## Table of mean nearest-neighbour distance, density and band gap: crystals that contain oxygen

We calculated the mean nearest-neighbour distance, density and band gap of 14 crystals that contain oxygen with r2SCAN+SOC, using the unnamed code. The results are collected in the table. Mind that the mean atomic mass is not calculated here. It is fixed by the chemical formula.

```
crystal	structure	mean nearest-neighbour distance (Å)	density (g/cm³)	mean atomic mass (u)	band gap (eV)
SrO2	I4/mmm	1.86	4.755	40	3.5
Sr2TiO4	I4/mmm	2.11	5.010	41	2.4
WMoSn2O10	Pm	1.84	5.066	48	1.5
BaTiO3	R-3	2.05	5.383	47	4.0
GeO2	Pbca	1.87	5.997	35	2.9
ZrO2	P4_2/nmc	2.07	6.037	41	4.6
Ti3SbO2	P-3m1	2.26	6.403	50	0.0
SbO2	C2/c	2.00	6.609	51	2.8
Zr4O	Pm-3m	2.46	6.721	76	0.0
Zr3HfO8	P4/mmm	2.20	7.344	48	3.9
PbTiO3	P4mm	1.98	7.572	61	2.1
BaNaTa2O6	P4/mmm	2.18	7.883	62	0.0
BiO2	C2/c	2.11	9.302	80	1.6
Hf4O	Pm-3m	2.43	13.379	146	0.0
```

In most cases, the crystals with a higher mean atomic mass are those with a smaller band gap. The tendency does not hold for BiO2 and Ti3SbO2. With 80 u against 50 u, BiO2 has the higher mean atomic mass, but with 1.6 eV against 0.0 eV, its band gap is larger. Two crystals of nearly equal mean atomic mass, PbTiO3 at 61 u and BaNaTa2O6 at 62 u, have a clearly different band gap, namely 2.1 eV and 0.0 eV.